### Table of maximum gap near the Fermi level and change in volume per atom for point defects in crystals that contain indium

The table below lists the maximum gap near the Fermi level and change in volume per atom of 14 point defects in crystals that contain indium. All values were calculated with PBE in GPAW.

```
crystal      crystal structure                                                                defect  max. gap near the Fermi level (eV)  change in volume (%)
Al2InAs3                  P3m1    Mg-doped, −1% biaxial strain in the (0001) plane, cell of 24 atoms                                0.70                   1.2
Al3Ga2InAs6                 Cm                                            Si-doped, cell of 24 atoms                                0.55                  -0.2
K2NaInP2                  C2/c                                            Sn-doped, cell of 24 atoms                                0.87                   1.2
Al3InO6                     R3                                            Zn-doped, cell of 40 atoms                                3.12                   1.6
AlInAs2                    R3m  Zn-doped, −1.2% biaxial strain in the (0001) plane, cell of 28 atoms                                0.46                  -0.4
AlInS3                     R3c                                            Sn-doped, cell of 30 atoms                                0.99                   0.8
AlInP2                   P-4m2                                                                25% Ge                                0.31                   3.6
Al2In2AsP3                 R3m                                            Zn-doped, cell of 32 atoms                                1.08                  -0.2
GaInP2                    P3m1                                            Cd-doped, cell of 36 atoms                                0.59                   0.9
AlInSbAs                   R3m                                            Pb-doped, cell of 28 atoms                                0.47                   1.5
YScInN3                   I4mm                                                               16.7% O                                0.48                   1.7
GaInCu2S4                  I-4                                            Zn-doped, cell of 32 atoms                                0.21                   1.9
GaInS3                      Cm                                                                25% Ti                                0.76                   1.9
Al2In3As3P2                R3m                                            Cd-doped, cell of 30 atoms                                0.40                  -0.2
```

In this table, the change in volume per atom and the maximum gap near the Fermi level show no clear relation to each other. The maximum gap near the Fermi level ranges from 0.21 eV for Zn-doped GaInCu2S4 to 3.12 eV for Zn-doped Al3InO6.